Maximum gap near the Fermi level and maximum atomic spin moment of lead-doped crystals

For 6 lead-doped crystals, we calculated the maximum gap near the Fermi level and maximum atomic spin moment with PBE, running Quantum ESPRESSO 7.5. Here is what came out.

```
crystal   crystal structure                      defect  max. gap near the Fermi level (eV)  max. spin moment of an atom (μB)
AlGaB4N6               P3m1  Pb-doped, cell of 48 atoms                                 1.1                              0.25
Al5GaN6                  R3  Pb-doped, cell of 48 atoms                                 1.9                              0.16
AlGaO3                   R3  Pb-doped, cell of 40 atoms                                 1.8                              0.15
Al3GaO6                  R3  Pb-doped, cell of 40 atoms                                 2.0                              0.15
Al2O3                  R-3c  Pb-doped, cell of 40 atoms                                 2.8                              0.14
NaLuO2             I4_1/amd  Pb-doped, cell of 32 atoms                                 2.2                              0.10
```

Of the crystals in the table, Pb-doped AlGaB4N6 has the largest maximum atomic spin moment, at 0.25 μB, and Pb-doped NaLuO2 the smallest, at 0.10 μB. As a rough rule here, the larger the maximum atomic spin moment, the smaller the maximum gap near the Fermi level. Pb-doped Al5GaN6 and Pb-doped AlGaO3 go against this. The maximum atomic spin moment of Pb-doped Al5GaN6 is larger (0.16 μB versus 0.15 μB), but its maximum gap near the Fermi level, 1.9 eV, is larger than the 1.8 eV of Pb-doped AlGaO3.